# Computed mean nearest-neighbour distance and density in crystals that contain nitrogen

Using UPET with PET-OMAD-S, I calculated the mean nearest-neighbour distance and density of 9 crystals that contain nitrogen, as listed below. I took the mean atomic mass directly from the formula, as it did not come out of the calculations.

| crystal | structure | mean nearest-neighbour distance (Å) | density (g/cm³) | mean atomic mass (u) |
|---|---|---|---|---|
| Ta3Cr3W2N4 | P4mm | 2.0926 | 13.977 | 93.5 |
| GaIn3As3N | Pmm2 | 2.4153 | 5.846 | 81.6 |
| TaNb3CN3 | P4mm | 2.1861 | 10.028 | 64.2 |
| LuYGaN3 | Imm2 | 2.2219 | 8.454 | 62.6 |
| Ga3AlN4 | I-42m | 1.9139 | 5.438 | 36.5 |
| YSc6GaN8 | C2 | 2.2066 | 4.931 | 33.8 |
| ScAl2InN4 | Cm | 1.9455 | 4.446 | 33.7 |
| Si2GeN4 | Cc | 1.7543 | 4.316 | 26.4 |
| ScAl7N8 | Cm | 1.8999 | 3.293 | 21.6 |

The smallest mean nearest-neighbour distance belonged to Si2GeN4 (1.7543 Å) and the largest mean nearest-neighbour distance to GaIn3As3N (2.4153 Å). Crystals with a larger mean nearest-neighbour distance mostly had a higher mean atomic mass as well. This did not hold for LuYGaN3 compared with Ta3Cr3W2N4. With a larger mean nearest-neighbour distance of 2.2219 Å against 2.0926 Å, LuYGaN3 still had a lower mean atomic mass, 62.6 u against 93.5 u.